# Table of Debye temperature, shear modulus, Poisson's ratio and mean nearest-neighbour distance, crystals of space group C2/m that contain phosphorus

Scope: 11 crystals of space group C2/m that contain phosphorus. Quantities: Debye temperature, shear modulus, Poisson's ratio and mean nearest-neighbour distance. All were calculated with PET-OMAD-S in UPET 0.3.1.

| crystal | elastic Debye temperature (K) | shear modulus (GPa) | Poisson's ratio | mean nearest-neighbour distance (Å) |
|---|---|---|---|---|
| Ba3SrLi4P4 | 320 | 29.6 | 0.197 | 2.79 |
| NbAsP | 470 | 87.4 | 0.238 | 2.49 |
| Ca6AsP2I3 | 255 | 20.4 | 0.238 | 2.95 |
| TaP2 | 453 | 101.4 | 0.240 | 2.45 |
| SrCaCd4P4 | 302 | 34.4 | 0.244 | 2.68 |
| Sr2CaMgCu4P4 | 391 | 45.6 | 0.246 | 2.52 |
| CaAsP2 | 349 | 30.0 | 0.252 | 2.42 |
| K4Ag2AsP | 207 | 12.8 | 0.256 | 2.90 |
| LaAg2PS4 | 262 | 24.6 | 0.340 | 2.56 |
| Ag2SbPS4 | 284 | 28.1 | 0.346 | 2.58 |
| YAg2PS4 | 268 | 23.3 | 0.362 | 2.56 |

- The mean nearest-neighbour distance of Ca6AsP2I3 is the largest in the set (2.95 Å). The mean nearest-neighbour distance of CaAsP2 is the smallest (2.42 Å).
- Sorting by Debye temperature roughly reverses the order by mean nearest-neighbour distance. A higher Debye temperature mostly means a smaller mean nearest-neighbour distance.
- An exception: Ba3SrLi4P4 has a higher Debye temperature than LaAg2PS4 (320 K, 262 K), but a larger mean nearest-neighbour distance (2.79 Å, 2.56 Å).
- Compare also NbAsP with CaAsP2. The Debye temperature is higher for NbAsP (470 K) than for CaAsP2 (349 K). The mean nearest-neighbour distance does not follow. It is larger for NbAsP (2.49 Å) than for CaAsP2 (2.42 Å).